### Table of calculated densities of states near the Fermi level: crystals of two elements

The table reports densities of states near the Fermi level for 9 crystals of two elements. These values were not measured but calculated, with PW91 in FLEUR. The calculations were carried out on structures that had already been relaxed with PBEsol. It should be kept in mind that the mean atomic mass follows from the formula and is not a calculated result.

```
crystal           mean atomic mass (u)  DOS within 0.2 eV of the Fermi level (states/eV per atom)
In4Cu (C2/m)                    104.57                                                        0.4
TaP (WC type)                   105.96                                                        0.1
YZn5 (P6/mmm)                    69.30                                                        0.3
Hf2Ge (I4/mcm)                  143.20                                                        0.4
Ru2B3 (P6_3/mmc)                 46.91                                                        0.2
W4Mo3 (C2/m)                    146.17                                                        0.5
Co2Cu (I4/mcm)                   60.47                                                        1.1
VO2 (P4_2/mnm)                   27.65                                                        0.5
PdSi (P2_13)                     67.25                                                        0.3
```

The density of states near the Fermi level is highest for Co2Cu (1.1 states/eV per atom) and lowest for TaP (0.1 states/eV per atom). When the crystals are compared by density of states near the Fermi level, no consistent pattern in the mean atomic mass emerges.